This section reports band gaps of 6 crystals of space group Cm, computed with RPBE in Quantum ESPRESSO 7.5. The calculations were performed on structures previously relaxed with PBE. The column of mean atomic mass is included for reference and is determined by composition alone.

```
crystal     mean atomic mass (u)  band gap (eV)
La2LuAlO6                  57.58           3.40
ZrHfGe2O8                  45.25           2.91
Pd2GeBi                   123.61           0.00
Ni7PtSi8                   51.91           0.00
Mg2Zn2H5F3                 20.12           2.64
Si6GeC                     31.64           0.00
```

No clear dependence of the mean atomic mass on the band gap can be read from the table.